The following table holds calculated bulk modulus, effective electron mass and electronic permittivity for 11 crystals that contain selenium. The calculations used PBEsol and were run in VASP.

| crystal | structure | bulk modulus (GPa) | electron mass (mₑ) | electronic relative permittivity |
|---|---|---|---|---|
| Na2MgSeS | I2_12_12_1 | 25.5 | 0.3 | 3.74 |
| Li2Se | antifluorite | 35.4 | 0.4 | 4.43 |
| Mg2Zn3SeS4 | R3m | 66.5 | 0.2 | 5.47 |
| MgCdSe2 | I-42d | 49.8 | 0.1 | 5.89 |
| MgZnSe2 | R3m | 55.4 | 0.1 | 6.01 |
| MgZn2Se3 | I-4m2 | 58.5 | 0.1 | 6.38 |
| Zn4SeS3 | P-43m | 75.4 | 0.2 | 6.39 |
| Be5CdSe6 | P3m1 | 71.7 | 0.3 | 6.48 |
| Zn3SeS2 | Imm2 | 74.0 | 0.1 | 6.49 |
| MgZn3Se4 | I-42m | 60.3 | 0.1 | 6.60 |
| Zn2SeS | Cm | 71.8 | 0.1 | 6.72 |

- No crystal here exceeds Zn4SeS3 in bulk modulus, and none falls below Na2MgSeS.
- The electronic permittivity and the bulk modulus mostly rise together: crystals with a higher electronic permittivity usually show a higher bulk modulus.
- The tendency does not hold for MgZn3Se4 and Zn4SeS3. Although MgZn3Se4 has a higher electronic permittivity (6.60, compared with 6.39), its bulk modulus is lower: 60.3 GPa against 75.4 GPa.
- The mean bulk modulus is 66.0 GPa for the 7 crystals that contain zinc and 45.6 GPa for the others.